# Crystals of four elements compared by density, elastic constant C44, transverse speed of sound and bulk modulus

Here we collect calculated values of the density, elastic constant C44, transverse speed of sound and bulk modulus for 13 crystals of four elements. Every value comes from PET-OMat-S calculations run in UPET.

| crystal | structure | density (g/cm³) | C44 (GPa) | transverse speed of sound (km/s) | bulk modulus (GPa) |
|---|---|---|---|---|---|
| MgHg5Te3Se3 | P3m1 | 6.86 | 11 | 1.4 | 36 |
| AlGaIn3Sb5 | R3m | 5.14 | 17 | 1.9 | 39 |
| Mg3Hg3SeS5 | P3m1 | 4.94 | 15 | 1.9 | 51 |
| Mg4Hg2SeS5 | P3m1 | 4.09 | 16 | 2.0 | 51 |
| Ga4SbAs2P | P-42m | 4.92 | 48 | 2.8 | 57 |
| LaMgAlAu | F-43m | 6.94 | 13 | 1.4 | 60 |
| Be2Cd3TeS4 | I-4m2 | 4.51 | 14 | 1.9 | 61 |
| Al2InAsP2 | I-4m2 | 3.61 | 50 | 3.3 | 70 |
| Fe12SnPbBi2 | P-6m2 | 9.73 | 51 | 2.1 | 82 |
| ZrTaAlC | P-3m1 | 8.14 | 107 | 3.5 | 144 |
| La3Al2FeO9 | P4/mmm | 6.61 | 124 | 4.2 | 156 |
| Ta2WMoP4 | P3m1 | 10.44 | 183 | 3.6 | 207 |
| TiMoHN | R3m | 7.06 | 120 | 4.1 | 247 |

- The transverse speed of sound and the bulk modulus tend to rise together: a higher transverse speed of sound mostly goes with a higher bulk modulus.
- Compare AlGaIn3Sb5 with LaMgAlAu. The transverse speed of sound is 1.9 km/s for AlGaIn3Sb5 and 1.4 km/s for LaMgAlAu, so AlGaIn3Sb5 has the higher transverse speed of sound, but its bulk modulus is lower: 39 GPa against 60 GPa.
- The highest bulk modulus in the table belongs to TiMoHN, at 247 GPa, and the lowest to MgHg5Te3Se3, at 36 GPa.